Computed defect formation energy and maximum shift of a host atom for a set of point defects in crystals that contain selenium

The following table holds the defect formation energy and maximum shift of a host atom of 10 point defects in crystals that contain selenium. The values come from calculations in UPET with PET-OMAD-S+D3(BJ).

```
crystal     crystal structure                                                                                         defect  defect formation energy (eV)  max. shift of a host atom (Å)
Sb4Te5Se                   P1                                              Sb-on-Te antisite (site 1 of 5), cell of 30 atoms                          0.29                            0.1
Zn2SeS                   P3m1                                                              Zn interstitial, cell of 37 atoms                          2.61                            0.1
WMoSe4                  P-3m1                                                            Se-on-Mo antisite, cell of 36 atoms                          4.55                            0.2
Sb2Se3                   R-3m                                                              Cu interstitial, cell of 36 atoms                          0.75                            0.2
Al2GaInSe6                 R3                                                              Li interstitial, cell of 31 atoms                         -1.67                            0.3
Zn3SeS2                    Cm                   Zn interstitial, +1.2% biaxial strain in the (11-20) plane, cell of 25 atoms                          2.60                            0.3
Sb4Te4SeS                  Pm                                                              Cu interstitial, cell of 31 atoms                          0.78                            0.4
In4Se3S                  P3m1                                                              In interstitial, cell of 33 atoms                          1.30                            0.4
Sn2SeS3                    Cm  Sn vacancy (next to 5 S and 1 Se), +0.75% biaxial strain in the (100) plane, cell of 35 atoms                          3.20                            1.0
BiSb3Te5Se                 Cm                                                              Te interstitial, cell of 31 atoms                          2.14                            2.5
```

The defect formation energy is highest for the Se-on-Mo antisite in WMoSe4, at 4.55 eV, and lowest for the Li interstitial in Al2GaInSe6, at -1.67 eV. No consistent trend connects the maximum shift of a host atom with the defect formation energy here.